**Calculated values for crystals that contain gallium: Debye temperature and estimated Vickers hardness**

Here we turn to 9 crystals that contain gallium. Their Debye temperature and estimated Vickers hardness, as listed in the table, come from calculations with optB88-vdW performed in CP2K.

\begin{tabular}{lrrr}
\hline
crystal & structure & elastic Debye temperature (K) & estimated Vickers hardness (GPa) \\
\hline
AlGaInSb3 & P3m1 & 228.4 & 3.59 \\
GaAlSb2 & P-4m2 & 265.0 & 4.41 \\
Al2Ga2Sb3P & Cmm2 & 294.7 & 4.86 \\
AlGaInAs3 & P3m1 & 295.6 & 4.92 \\
AlGaSbP & Pmm2 & 339.4 & 5.63 \\
GaAs & zinc blende & 313.7 & 5.67 \\
GaAlAs2 & P-4m2 & 351.7 & 6.10 \\
GaAlP2 & P-4m2 & 476.9 & 7.53 \\
GaP & zinc blende & 423.9 & 7.56 \\
\hline
\end{tabular}

- Within this set, GaAlP2 shows the highest Debye temperature and AlGaInSb3 the lowest.
- Broadly speaking, Debye temperature and estimated Vickers hardness move together: the crystals whose Debye temperature is higher mostly show a higher estimated Vickers hardness.
- The tendency is not without exceptions. Thus AlGaSbP has a higher Debye temperature than GaAs (339.4 K against 313.7 K), yet its estimated Vickers hardness is lower: 5.63 GPa compared with 5.67 GPa.
- The series GaAlP2 476.9 K, GaAlAs2 351.7 K, GaAlSb2 265.0 K descends one group of the periodic table, and the Debye temperature decreases steadily along it.